For 18 crystals of three elements, the density and mean nearest-neighbour distance were calculated with PET-OMat-S using UPET. The results are tabulated below. The mean atomic masses were derived from the formulas alone.

| crystal | structure | density (g/cm³) | mean atomic mass (u) | mean nearest-neighbour distance (Å) |
|---|---|---|---|---|
| TaVO5 | Pm | 5.70 | 45 | 1.8559 |
| Mn2AlO4 | I4_1/amd | 4.37 | 29 | 1.8857 |
| ZrTiO4 | Pnc2 | 4.82 | 34 | 1.9246 |
| ZnAgH3 | cubic perovskite | 6.02 | 35 | 1.9761 |
| ZrMnF6 | Fm-3m | 3.00 | 33 | 2.0400 |
| TiNb3C2 | Cm | 6.92 | 58 | 2.1725 |
| AlGa2P3 | Cc | 3.43 | 43 | 2.3808 |
| VCo2Ge2 | I4/mmm | 7.58 | 63 | 2.3985 |
| CuPtMo2 | P4mm | 12.55 | 113 | 2.6476 |
| Y2PN | P4/mmm | 4.85 | 56 | 2.6688 |
| Al2AgAu | Cmmm | 8.55 | 90 | 2.6980 |
| Ti4Al3Ru | Im-3m | 4.92 | 47 | 2.7352 |
| Hf2NiRu | Cmmm | 12.92 | 129 | 2.7463 |
| YTiGa | P4/nmm | 5.25 | 69 | 2.8568 |
| In5Bi2Sb3 | R3m | 5.93 | 136 | 2.8967 |
| MgInAg2 | Heusler | 7.66 | 89 | 2.9238 |
| Ba3SbN | P6_3/mmc | 5.25 | 110 | 2.9372 |
| MgCdTe2 | P-3m1 | 5.81 | 98 | 3.0239 |

The mean atomic mass mostly rose with the density across the table. An exception appeared between TiNb3C2 and Ba3SbN. The density was 6.92 g/cm³ for TiNb3C2 and 5.25 g/cm³ for Ba3SbN, but the mean atomic mass was 58 u and 110 u, so the mean atomic mass of TiNb3C2 was lower. Ba3SbN was less dense than TiNb3C2 even though its atoms were heavier. The reason was that they took up more room, with a volume per atom of 34.64 Å³ against 14.02 Å³. Density is the mean atomic mass divided by the volume per atom, so the extra room more than offset the heavier atoms. The density was highest for Hf2NiRu, with 12.92 g/cm³, and lowest for ZrMnF6, with 3.00 g/cm³.